### Crystals of space group Pm-3m: Debye temperature, Young's modulus and bulk modulus

Calculations with UPET 0.3.1 at the PET-OMAD-S level furnish the Debye temperature, Young's modulus and bulk modulus of the 16 crystals of space group Pm-3m collected in the following table.

```
crystal,elastic Debye temperature (K),Young's modulus (GPa),bulk modulus (GPa)
ScZr3N4,700.90,382.2,237.3
Sc3PbC,435.71,186.1,97.3
CoNi3Si8,535.67,184.5,164.2
Sc3AlO,561.99,165.1,97.5
Y3AlC,448.35,157.2,79.3
Sc4SbP3,430.95,130.0,93.7
BaSr3O4,386.06,125.6,84.5
Sc4SbAs3,349.57,111.6,79.8
Sr4SeO3,367.10,109.1,64.4
LaY3S4,314.44,94.2,93.0
Cd3SnS4,282.92,83.8,73.8
Ca3PbSe4,266.44,73.6,51.9
Sn4Sb3As,216.04,69.5,57.8
BaPb3Te4,157.51,46.8,40.7
RbK3F4,290.91,42.2,32.1
Na4Br3F,247.65,35.9,25.2
```

On the whole, crystals with a higher Young's modulus also have a higher Debye temperature, though the tendency is not without exceptions. Compare Sc3PbC with Sc3AlO. With 186.1 GPa against 165.1 GPa, Sc3PbC has a higher Young's modulus, yet its Debye temperature of 435.71 K is lower than the 561.99 K of Sc3AlO. Those crystals that contain scandium, 5 in number, average 495.82 K in Debye temperature, whereas the rest average 319.37 K. At 700.90 K, the Debye temperature of ScZr3N4 is the highest in the table, whereas that of BaPb3Te4, at 157.51 K, is the lowest.